## Volume per atom and density of crystals of space group Fmmm

For 9 crystals of space group Fmmm, the volume per atom and density were calculated with PBEsol in VASP and are given in the table. Unlike the other columns, the mean atomic mass is not calculated but taken from the formula.

| crystal | volume per atom (Å³) | density (g/cm³) | mean atomic mass (u) |
|---|---|---|---|
| Fe2Co | 10.95 | 8.627 | 56.9 |
| Cs3KPd2Cl8 | 34.18 | 3.242 | 66.7 |
| CdCuSi | 15.76 | 7.166 | 68.0 |
| Rb2Pd3S4 | 24.16 | 4.724 | 68.7 |
| Sc2GeTe4 | 27.62 | 5.779 | 96.1 |
| Cs2Pb2Br3Cl3 | 37.90 | 4.496 | 102.6 |
| Pt6Si2Ge | 15.67 | 15.303 | 144.4 |
| W3Mo2 | 15.58 | 15.847 | 148.7 |
| Ta6W | 17.36 | 17.346 | 181.4 |

In general, the volume per atom is smaller where the density is higher. Ta6W has a higher density than Fe2Co, 17.346 g/cm³ against 8.627 g/cm³. Its volume per atom is nevertheless larger, 17.36 Å³ against 10.95 Å³. Ta6W has the larger volume per atom, yet it is the denser of the two. Its atoms are heavier on average, with a mean atomic mass of 181.4 u against 56.9 u for Fe2Co. Density is mean atomic mass divided by volume per atom. The heavier atoms therefore account for the difference.